Results for point defects in crystals that contain titanium: change in volume per atom, distance to the site's neighbours and density of states near the Fermi level

For 12 point defects in crystals that contain titanium, change in volume per atom, distance to the site's neighbours and density of states near the Fermi level were calculated with HSE12s in the unnamed code and are given in the table.

```json
[
  {"crystal": "Ti4O5", "crystal structure": "I4/m", "defect": "6.25% Cd", "change in volume (%)": 2.929, "mean distance to neighbours (Å)": 2.1999, "DOS within 0.4 eV of the Fermi level (states/eV per atom)": 0.187},
  {"crystal": "Ba3TiTa2O9", "crystal structure": "P-3m1", "defect": "Cl-doped, cell of 45 atoms", "change in volume (%)": 2.796, "mean distance to neighbours (Å)": 2.3904, "DOS within 0.4 eV of the Fermi level (states/eV per atom)": 0.224},
  {"crystal": "TiN", "crystal structure": "rock salt", "defect": "Ba-doped, cell of 54 atoms", "change in volume (%)": 4.213, "mean distance to neighbours (Å)": 2.3904, "DOS within 0.4 eV of the Fermi level (states/eV per atom)": 0.305},
  {"crystal": "Ti4Co7Ge6", "crystal structure": "Im-3m", "defect": "8.33% Sb", "change in volume (%)": 1.990, "mean distance to neighbours (Å)": 2.4853, "DOS within 0.4 eV of the Fermi level (states/eV per atom)": 0.466},
  {"crystal": "TiS", "crystal structure": "WC type", "defect": "Zr-doped, cell of 36 atoms", "change in volume (%)": 1.370, "mean distance to neighbours (Å)": 2.5223, "DOS within 0.4 eV of the Fermi level (states/eV per atom)": 0.132},
  {"crystal": "TiAlCu2", "crystal structure": "Heusler", "defect": "Nb-doped, cell of 32 atoms", "change in volume (%)": 0.447, "mean distance to neighbours (Å)": 2.6543, "DOS within 0.4 eV of the Fermi level (states/eV per atom)": 0.354},
  {"crystal": "TiIr3", "crystal structure": "Cu3Au type", "defect": "Hf-doped, cell of 32 atoms", "change in volume (%)": 1.008, "mean distance to neighbours (Å)": 2.7516, "DOS within 0.4 eV of the Fermi level (states/eV per atom)": 0.522},
  {"crystal": "Ti3Au", "crystal structure": "Pm-3n", "defect": "12.5% Ni", "change in volume (%)": -1.190, "mean distance to neighbours (Å)": 2.7830, "DOS within 0.4 eV of the Fermi level (states/eV per atom)": 0.746},
  {"crystal": "Ti4AlRu5", "crystal structure": "P4/mmm", "defect": "12.5% Hf", "change in volume (%)": 1.941, "mean distance to neighbours (Å)": 2.8468, "DOS within 0.4 eV of the Fermi level (states/eV per atom)": 0.201},
  {"crystal": "Ti3In", "crystal structure": "P6_3/mmc", "defect": "Ga-doped, cell of 24 atoms", "change in volume (%)": -1.511, "mean distance to neighbours (Å)": 2.8680, "DOS within 0.4 eV of the Fermi level (states/eV per atom)": 0.730},
  {"crystal": "Ti2GaC", "crystal structure": "P6_3/mmc", "defect": "Si-doped, cell of 32 atoms", "change in volume (%)": -0.879, "mean distance to neighbours (Å)": 2.9111, "DOS within 0.4 eV of the Fermi level (states/eV per atom)": 0.263},
  {"crystal": "Ti2Pd", "crystal structure": "I4/mmm", "defect": "Zr-doped, cell of 27 atoms", "change in volume (%)": 1.530, "mean distance to neighbours (Å)": 2.9817, "DOS within 0.4 eV of the Fermi level (states/eV per atom)": 0.546}
]
```

In most pairs of crystals, the one with the larger distance to the site's neighbours had the smaller change in volume per atom. The comparison of Zr-doped Ti2Pd with Ti3Au with 12.5% Ni ran the other way. With 2.9817 Å against 2.7830 Å, Zr-doped Ti2Pd had the larger distance to the site's neighbours, yet its change in volume per atom of 1.530 % was larger than the −1.190 % of Ti3Au with 12.5% Ni. A similar distance to the site's neighbours (2.8468 Å for Ti4AlRu5 with 12.5% Hf, 2.8680 Å for Ga-doped Ti3In) did not mean a similar change in volume per atom, which came out as 1.941 % and −1.511 %. At the top of the range in change in volume per atom stood Ba-doped TiN with 4.213 %, and at the bottom Ga-doped Ti3In with −1.511 %.